Table of maximum atomic spin moments: crystals that contain manganese

The maximum atomic spin moments of 13 crystals that contain manganese were computed with GPAW, using LDA, and are shown in the following table. Before these calculations, all structures were relaxed with r2SCAN. Unlike the other columns, the mean atomic mass is taken from the formula, not from the calculations.

| crystal | structure | mean atomic mass (u) | max. spin moment of an atom (μB) |
|---|---|---|---|
| MnCdTe2 | Cm | 105.64 | 4.11 |
| Mn3AlC | Pm-3m | 40.76 | 1.56 |
| MnSe | zinc blende | 66.95 | 4.19 |
| Mn3WO6 | R-3 | 44.46 | 4.26 |
| Mn3Ge | Cu3Au type | 59.36 | 2.09 |
| LiVMnF6 | P4_2nm | 25.20 | 4.37 |
| Mn2AlB2 | Cmmm | 31.70 | 0.12 |
| Mn3Pb | P4mm | 93.00 | 3.29 |
| MnPd | P4/mmm | 80.68 | 3.60 |
| Mn2Sb | P4/nmm | 77.21 | 3.39 |
| MgMn6Ge5Sn | P-6m2 | 64.29 | 2.00 |
| Mn3Ge | P6_3/mmc | 59.36 | 2.06 |
| MnIr | P4/mmm | 123.58 | 2.22 |

The largest maximum atomic spin moment in the table belongs to LiVMnF6, at 4.37 μB. The smallest belongs to Mn2AlB2, at 0.12 μB. Knowing the maximum atomic spin moment of a crystal in this table tells little about its mean atomic mass.